# Calculated volumes per atom for crystals that contain hafnium

Below are volumes per atom of 18 crystals that contain hafnium. None of the values is measured. They were computed in the unnamed code with PBE. Unlike the other columns, the mean atomic mass is taken from the formula.

```
crystal   structure  volume per atom (Å³)  mean atomic mass (u)
Hf2TiN3       P-3m1                  11.1                    74
HfO2           P2_1                  12.1                    70
HfF5         P6/mmm                  13.5                    46
SrHfSb2      P6/mmm                  42.5                   127
HfSi3O8          P1                  18.5                    33
Hf2H          F-43m                  22.4                   119
HfF2         I4/mmm                  12.8                    72
Na2Hf2Cd     I4/mmm                  37.5                   103
Hf4C         P6/mmm                  25.7                   145
Hf2B5         P-3m1                  11.1                    59
Hf2Cl        I4/mmm                  21.6                   131
HfW          P4/mmm                  18.8                   181
Hf3C2        P6/mmm                  18.8                   112
HfH8          F-43m                   5.4                    21
Hf3N4          R-3m                  12.2                    84
Zr4HfGe3     P6_322                  19.8                    95
HfH6           P4/m                   8.1                    26
Hf4N           P2/m                  18.7                   146
```

The volume per atom spans from 5.4 Å³ for HfH8 to 42.5 Å³ for SrHfSb2. The volume per atom and the mean atomic mass tend to rise together. Crystals with a larger volume per atom mostly have a higher mean atomic mass. The trend fails for Na2Hf2Cd and Hf4N. By volume per atom, Na2Hf2Cd is ahead: 37.5 Å³ against 18.7 Å³. By mean atomic mass, the result is lower for Na2Hf2Cd: 103 u against 146 u.